The estimated Vickers hardness, transverse speed of sound and Poisson's ratio of crystals that contain gallium

The 9 crystals that contain gallium in the table below were calculated with MACE-MPA-0 in MACE, and for each we give the estimated Vickers hardness, transverse speed of sound and Poisson's ratio.

\begin{tabular}{lrrrr}
\hline
crystal & structure & estimated Vickers hardness (GPa) & transverse speed of sound (km/s) & Poisson's ratio \\
\hline
AlGa2In2Sb5 & Cm & 3 & 2.056 & 0.2929 \\
GaAlSb2 & Pmn2\_1 & 4 & 2.327 & 0.2865 \\
Ga2BSbAs2 & I-4m2 & 4 & 2.180 & 0.3236 \\
GaIn4AsP4 & Imm2 & 4 & 2.470 & 0.3116 \\
Ga2In2AsP3 & Cmm2 & 5 & 2.675 & 0.2970 \\
GaInP2 & P-4m2 & 5 & 2.901 & 0.2908 \\
Ga5As4P & I-4m2 & 6 & 2.734 & 0.2740 \\
GaP & R-3m & 6 & 3.161 & 0.2931 \\
Al4GaP5 & I-4m2 & 7 & 4.050 & 0.2961 \\
\hline
\end{tabular}

The transverse speed of sound ranges from 2.056 km/s for AlGa2In2Sb5 to 4.050 km/s for Al4GaP5. Broadly, where the transverse speed of sound is higher, the estimated Vickers hardness is higher too. GaInP2 and Ga5As4P run against this pattern. GaInP2 has the higher transverse speed of sound (2.901 km/s vs. 2.734 km/s), and still its estimated Vickers hardness, 5 GPa, is lower than the 6 GPa found for Ga5As4P. Of the crystals listed, 3 contain antimony. Their transverse speed of sound averages 2.188 km/s, against 2.998 km/s for the remaining ones.